This table holds calculated defect formation energy and maximum shift of a host atom for 7 hydrogen interstitials in crystals that contain selenium. The method was PET-MAD-S 1.6+D3(BJ), and the program was UPET.

| crystal | crystal structure | defect | defect formation energy (eV) | max. shift of a host atom (Å) |
|---|---|---|---|---|
| Sn2SeS3 | Ima2 | H interstitial, cell of 25 atoms | 0.2 | 0.2 |
| SnSe2 | CdI2 type | H interstitial, cell of 28 atoms | 0.5 | 0.2 |
| Mo4Se3S5 | Pm | H interstitial, cell of 25 atoms | 0.5 | 0.0 |
| HfSnSe4 | P-3m1 | H interstitial, cell of 25 atoms | 0.6 | 0.4 |
| Sb4Te3Se3 | P-1 | H interstitial, cell of 31 atoms | 0.8 | 0.3 |
| Ga4Se3S | P3m1 | H interstitial, cell of 33 atoms | 1.0 | 0.5 |
| Ga4Te2SeS | P3m1 | H interstitial, cell of 33 atoms | 1.1 | 0.7 |

In most cases, where the maximum shift of a host atom is larger, the defect formation energy is higher. The trend fails for the H interstitial in Sn2SeS3 against the H interstitial in Mo4Se3S5. Maximum shift of a host atom: 0.2 Å and 0.0 Å. Defect formation energy: 0.2 eV and 0.5 eV. The defect formation energy of the H interstitial in Sn2SeS3 is lower despite the larger maximum shift of a host atom. Group 1: the 3 crystals that contain tin, mean defect formation energy 0.4 eV. Group 2: all others, mean defect formation energy 0.9 eV.

The defects are neutral. Their energies are for atoms exchanged with the pure elements.